Computed lattice parameter a and elastic constant C13 for a set of crystals of space group I-4m2 that contain carbon

The table lists the lattice parameter a and elastic constant C13 of 14 crystals of space group I-4m2 that contain carbon, calculated with r2SCAN in the unnamed code.

```
crystal,a (Å),C13 (GPa)
ZrZnAgC2,4.041,59.44
Si2Ge3C,3.696,62.90
HfTaNb2C4,4.515,118.00
TiTaNb2C4,4.445,125.29
Si4SnC5,3.169,127.21
TiMoC,4.261,127.94
Zr2Mo2CN,4.500,135.63
TiSi2C3,3.151,135.89
Ti2Mo2CN,4.233,136.47
TaNb2VC4,4.414,136.59
TiWC,4.251,136.97
VMoC,4.185,139.56
WMoC,4.296,179.73
Ta2Mo2CN,4.368,183.81
```

Ta2Mo2CN has the highest elastic constant C13 in the table, at 183.81 GPa, while ZrZnAgC2 has the lowest, at 59.44 GPa. The lattice parameter a shows no obvious dependence on the elastic constant C13 across the table. Splitting the table, the 6 crystals that contain molybdenum give a mean elastic constant C13 of 150.52 GPa, while the others give 112.79 GPa. With nearly identical elastic constant C13 (135.89 GPa for TiSi2C3, 136.97 GPa for TiWC), the two crystals still show a clear difference in lattice parameter a: 3.151 Å and 4.251 Å respectively.